### Table of minimum direct gap and electron affinity for films that contain sulfur

Using the unnamed code with HSE06, the minimum direct gap and electron affinity were calculated for 15 films that contain sulfur. The table shows the results. The crystal structures were relaxed beforehand with r2SCAN, a different method from the one used for these values.

| crystal | crystal structure | film | minimum direct gap (eV) | electron affinity (eV) |
|---|---|---|---|---|
| InBiS2(010) | P2_1/m | 11.1 Å | 1.1 | 4.525 |
| CuSbS2(100) | Pnma | 15.0 Å | 1.3 | 4.688 |
| Cu2GeTeS2(100) | Imm2 | 3.9 Å | 1.4 | 4.037 |
| HgGeS(11-20) | P3m1 | 8.9 Å | 1.5 | 4.268 |
| CuSiAsS(11-20) | R3m | 7.5 Å | 1.5 | 4.540 |
| In3BiS6(010) | P2_1/m | 5.8 Å | 1.5 | 4.597 |
| Hg3TeS2(11-20) | P3m1 | 6.6 Å | 1.5 | 4.261 |
| BaTiAg2S4(010) | I222 | 10.5 Å | 1.7 | 4.258 |
| Ga4CdBi4S(010) | R3m | 4.4 Å | 1.8 | 3.457 |
| Cu2GeS3(100) | Imm2 | 3.7 Å | 1.9 | 3.723 |
| Ag2S3(100) | Fdd2 | 12.0 Å | 2.0 | 4.110 |
| In4CdSb4S(11-20) | R3m | 4.5 Å | 2.0 | 3.482 |
| ZnHg2TeS2(100) | Imm2 | 6.4 Å | 2.1 | 3.993 |
| Zn3Hg2SeS4(11-20) | R3m | 7.9 Å | 2.3 | 4.095 |
| KYS2(11-20) | R-3m | 8.1 Å | 3.5 | 1.795 |

Looking at the minimum direct gap column, the largest value belongs to KYS2(11-20) (3.5 eV) and the smallest to InBiS2(010) (1.1 eV). In most cases, a crystal with a larger electron affinity has a smaller minimum direct gap. Against this tendency, Zn3Hg2SeS4(11-20) has a larger electron affinity than Ga4CdBi4S(010) (4.095 eV against 3.457 eV) and still a larger minimum direct gap (2.3 eV against 1.8 eV).